**Net spin moment per atom, formation energy and volume per atom across crystals of space group P6_3/mmc**

I ran PBE+U calculations in VASP 6.6.1 for 12 crystals of space group P6_3/mmc. The table gives their net spin moment per atom, formation energy and volume per atom. Unlike the other columns, the mean atomic mass is fixed by the formula.

```
crystal      net moment per atom (μB)  formation energy (eV/atom)  mean atomic mass (u)  volume per atom (Å³)
CsNiF3                            0.4                       -2.64                 49.72                  18.4
K3ZnNi2F9                         0.3                       -2.71                 31.40                  14.2
Rb3MgNi2F9                        0.3                       -2.94                 37.94                  14.6
GdNiP                             2.4                       -1.19                 82.31                  17.4
Rb2CrSn3O9                        0.1                       -1.92                 48.20                  15.5
Gd3Pd7BC                          1.8                       -0.47                103.29                  16.8
KNa3GdPb6                         0.7                       -0.21                137.14                  33.0
GdZn9Ag2                          0.6                       -0.15                 80.12                  16.6
K3MnZn2F9                         0.3                       -2.89                 31.60                  15.2
Gd3NiPt6C2                        1.8                       -0.33                143.75                  16.3
EuAl2In2Pt4                       0.8                       -0.71                135.10                  20.1
Eu2ReMo3                          2.4                        0.59                129.66                  20.3
```

Crystals with a higher mean atomic mass mostly have a larger volume per atom as well. It is a tendency, not a strict rule. Compare Gd3NiPt6C2 with CsNiF3. Gd3NiPt6C2 has the higher mean atomic mass of the two, 143.75 u against 49.72 u. Its volume per atom is still smaller, 16.3 Å³ against 18.4 Å³.

KNa3GdPb6 has a mean atomic mass of 137.14 u and EuAl2In2Pt4 one of 135.10 u, nearly the same. The volume per atom is 33.0 Å³ for KNa3GdPb6 but 20.1 Å³ for EuAl2In2Pt4. The largest volume per atom belongs to KNa3GdPb6, with 33.0 Å³. The smallest belongs to K3ZnNi2F9, with 14.2 Å³.